For 16 crystals that contain carbon, the electron mean free path at 300 K, density of states near the Fermi level, density and formation energy listed in the table are results of calculations carried out with the unnamed plane-wave code at the PBEsol level.

| crystal | structure | electron mean free path at 300 K (nm) | DOS within 0.2 eV of the Fermi level (states/eV per atom) | density (g/cm³) | formation energy (eV/atom) |
|---|---|---|---|---|---|
| ZrTiC2 | I4_1/amd | 16.46 | 0.2 | 5.949 | -0.85 |
| Ta2VCN2 | Amm2 | 9.98 | 0.2 | 11.502 | -0.95 |
| Hf2CN | R-3m | 10.44 | 0.2 | 13.425 | -1.50 |
| HfTa2C3 | I4/mmm | 5.35 | 0.3 | 14.105 | -0.80 |
| Ta3NbC4 | P4/mmm | 4.45 | 0.3 | 12.954 | -0.68 |
| ZrNbC2 | P4/mmm | 5.51 | 0.3 | 7.326 | -0.78 |
| Zr4CN3 | P4/mmm | 6.28 | 0.3 | 7.227 | -1.71 |
| TiNbMoC2 | R3m | 7.77 | 0.4 | 7.274 | -0.59 |
| Nb3Al2WC2 | P3m1 | 8.67 | 0.4 | 8.018 | -0.46 |
| Zr4Al2CN | P-3m1 | 7.06 | 0.4 | 5.585 | -0.96 |
| NbMoSiC | P-6m2 | 3.61 | 0.5 | 7.260 | -0.44 |
| NbWC2 | Imm2 | 4.11 | 0.6 | 11.585 | -0.22 |
| MgTi4InC2 | P-6m2 | 9.81 | 0.6 | 4.932 | -0.64 |
| Zr4CN2 | I-4m2 | 3.08 | 0.6 | 6.926 | -1.39 |
| HfAlC2 | P-6m2 | 3.47 | 0.6 | 7.257 | 0.02 |
| Ti2AsC | R-3m | 1.55 | 0.8 | 5.794 | -0.89 |

Of the crystals in the table, ZrTiC2 has the longest electron mean free path at 300 K, at 16.46 nm, while Ti2AsC has the shortest, at 1.55 nm. Taken together, the entries show the density of states near the Fermi level falling as the electron mean free path at 300 K grows in most cases, so that a longer electron mean free path at 300 K mostly goes with a lower density of states near the Fermi level. One departure from the trend concerns MgTi4InC2 and Ta3NbC4. Although the electron mean free path at 300 K of MgTi4InC2 is longer, at 9.81 nm compared with 4.45 nm, its density of states near the Fermi level is higher, 0.6 states/eV per atom against 0.3 states/eV per atom. Ta2VCN2 and MgTi4InC2 have nearly the same electron mean free path at 300 K, 9.98 nm and 9.81 nm, but clearly different densities of states near the Fermi level, 0.2 states/eV per atom and 0.6 states/eV per atom.